Using UPET with PET-MAD-S 1.6, the bulk modulus and transverse speed of sound were calculated for 10 crystals of space group P1, and the results are collected in the table below.

| crystal | bulk modulus (GPa) | transverse speed of sound (km/s) |
|---|---|---|
| Ga2InB3As2P4 | 95.6 | 3.8 |
| TaNb3As3P | 159.1 | 3.2 |
| Ga4B2Sb5P | 66.6 | 2.9 |
| AlIn5SbAs3P2 | 58.4 | 2.3 |
| AlIn5SbAs3N2 | 70.8 | 2.3 |
| ZnAl2P2I2 | 25.4 | 2.1 |
| Si3SnSe7S | 23.4 | 1.9 |
| Hg2GeSnSb3P | 47.4 | 1.7 |
| Sn4Se7S | 16.0 | 1.5 |
| CdAg2SnSe2S2 | 26.4 | 1.3 |

There is a general tendency for the transverse speed of sound and the bulk modulus to rise together, so a higher transverse speed of sound usually comes with a higher bulk modulus. An exception is ZnAl2P2I2: its transverse speed of sound is higher than that of Hg2GeSnSb3P (2.1 km/s against 1.7 km/s), yet its bulk modulus is lower (25.4 GPa against 47.4 GPa). Of the crystals in the table, TaNb3As3P has the highest bulk modulus, at 159.1 GPa, and Sn4Se7S has the lowest bulk modulus, at 16.0 GPa.